### Films that contain ruthenium compared by maximum atomic spin moment and density of states near the Fermi level

For 6 films that contain ruthenium, the maximum atomic spin moment and density of states near the Fermi level below were computed with PBE using GPAW. Structures: relaxed with PBEsol before these calculations.

\begin{tabular}{lrrrr}
\hline
crystal & crystal structure & film & max. spin moment of an atom (μB) & DOS within 0.2 eV of the Fermi level (states/eV per atom) \\
\hline
Co2Cu3Ru(11-20) & – & 7 Å, Ru at the surface & 1.7 & 0.998 \\
Mn2RuGe(100) & Ama2 & 6.1 Å & 3.1 & 1.014 \\
Fe2Ni3Ru(110) & – & 10 Å, Ru at the surface & 2.5 & 1.138 \\
FeRu(111) & – & 8 Å, Ru at the surface & 1.2 & 1.184 \\
PdPt3Ru(100) & – & 8 Å, Ru at the surface & 0.9 & 1.516 \\
CoRu(111) & – & 8 Å, Ru at the surface & 1.2 & 1.534 \\
\hline
\end{tabular}

The largest maximum atomic spin moment belongs to Mn2RuGe(100) (3.1 μB), the smallest to PdPt3Ru(100) (0.9 μB). Broadly, maximum atomic spin moment and density of states near the Fermi level run opposite, so a larger maximum atomic spin moment usually means a lower density of states near the Fermi level. The trend fails for Mn2RuGe(100) against Co2Cu3Ru(11-20). With the larger maximum atomic spin moment (3.1 μB against 1.7 μB), Mn2RuGe(100) has the higher density of states near the Fermi level (1.014 states/eV per atom against 0.998 states/eV per atom).